Results for crystals of space group I4mm: formation energy, effective electron mass and band gap

This entry records formation energy, effective electron mass and band gap of 10 crystals of space group I4mm. The values were calculated with PBEsol, using GPAW. Mean atomic masses were taken from the formulas and were not a result of the calculations.

| crystal | formation energy (eV/atom) | electron mass (mₑ) | mean atomic mass (u) | band gap (eV) |
|---|---|---|---|---|
| Ba2Ca2BiPS | -1.28 | 0.147 | 90 | 0.302 |
| LaLuMgO4 | -3.11 | 0.539 | 57 | 2.849 |
| LuYCl5F | -2.54 | 0.650 | 58 | 3.836 |
| Ca4SbPO | -1.69 | 0.247 | 47 | 1.099 |
| Na4Zn4SiSe2C | -0.18 | 1.029 | 46 | 0.874 |
| BaSn2PbO6 | -1.88 | 0.216 | 68 | 0.989 |
| Cs2AlInBrCl5 | -1.64 | 0.398 | 66 | 2.421 |
| Ba4I3ClF4 | -3.07 | 0.493 | 87 | 4.054 |
| Rb2KAsCl5F | -1.68 | 0.873 | 48 | 3.441 |
| Ba2Ca2BiSbS | -1.37 | 0.153 | 103 | 0.428 |

The effective electron mass ranged from 0.147 mₑ for Ba2Ca2BiPS to 1.029 mₑ for Na4Zn4SiSe2C. Where the mean atomic mass was higher, the effective electron mass was mostly smaller. The comparison of LuYCl5F with Ca4SbPO ran the other way. With 58 u against 47 u, LuYCl5F had the higher mean atomic mass, yet its effective electron mass of 0.650 mₑ was larger than the 0.247 mₑ of Ca4SbPO. Averaged over the 3 crystals that contain calcium, the effective electron mass was 0.182 mₑ. For the rest it was 0.600 mₑ.